### Point defects in crystals that contain copper, calculated change in volume per atom, distance to the site's neighbours and density of states near the Fermi level

Values of change in volume per atom, distance to the site's neighbours and density of states near the Fermi level for 6 point defects in crystals that contain copper are given below. They were calculated with Quantum ESPRESSO at the PBE level.

```
crystal,crystal structure,defect,change in volume (%),mean distance to neighbours (Å),DOS within 0.4 eV of the Fermi level (states/eV per atom)
Al4CuPt,I422,"In-doped, cell of 24 atoms",1.803,3.069,0.37
CuAu5Sn6,P-3m1,6.67% Pd,-0.965,2.818,0.35
CaLiCu4,Cmmm,"25% Zr, +0.5% biaxial strain in the (100) plane",-1.216,3.139,0.50
Al5CuWMo,P4/mmm,"Hf-doped, cell of 32 atoms",1.741,2.774,0.26
InCuPt2,P4/mmm,25% Sn,0.296,2.821,0.26
AlInCu,Amm2,8.33% Hg,0.075,3.080,0.34
```

The distance to the site's neighbours ranges from 2.774 Å for Hf-doped Al5CuWMo to 3.139 Å for CaLiCu4 with 25% Zr. The distance to the site's neighbours and the density of states near the Fermi level tend to increase together in this table. An exception: InCuPt2 with 25% Sn has a larger distance to the site's neighbours than CuAu5Sn6 with 6.67% Pd (2.821 Å against 2.818 Å), yet its density of states near the Fermi level of 0.26 states/eV per atom is lower than the 0.35 states/eV per atom of CuAu5Sn6 with 6.67% Pd.